**Calculated maximum atomic spin moment, Fermi velocity and density of states near the Fermi level for crystals of two elements**

The maximum atomic spin moment, Fermi velocity and density of states near the Fermi level of 6 crystals of two elements were computed at the WC+SOC level with Elk. The table below collects the results. These calculations started from structures that had already been relaxed with PBE. The column for mean atomic mass was derived from the chemical formula, not calculated.

| crystal | max. spin moment of an atom (μB) | mean Fermi velocity (×10⁵ m/s) | mean atomic mass (u) | DOS within 0.2 eV of the Fermi level (states/eV per atom) |
|---|---|---|---|---|
| CoPt (CsCl type) | 1.914 | 2.13 | 127 | 1.6 |
| CoRh (CsCl type) | 2.096 | 2.81 | 81 | 1.6 |
| CrN (rock salt) | 2.187 | 2.17 | 33 | 1.2 |
| CoRh (WC type) | 1.913 | 2.98 | 81 | 1.2 |
| TiCo (CsCl type) | 0.813 | 3.18 | 53 | 1.1 |
| FeCo (CsCl type) | 2.785 | 3.69 | 57 | 0.7 |

A higher Fermi velocity generally went together with a lower density of states near the Fermi level. CoRh (CsCl type) and CrN did not follow this tendency. CoRh (CsCl type) had the higher Fermi velocity of the two (2.81 ×10⁵ m/s against 2.17 ×10⁵ m/s), but its density of states near the Fermi level of 1.6 states/eV per atom was higher than the 1.2 states/eV per atom of CrN. Although CoPt and CrN were nearly matched in Fermi velocity (2.13 ×10⁵ m/s against 2.17 ×10⁵ m/s), the density of states near the Fermi level came out at 1.6 states/eV per atom for CoPt and 1.2 states/eV per atom for CrN.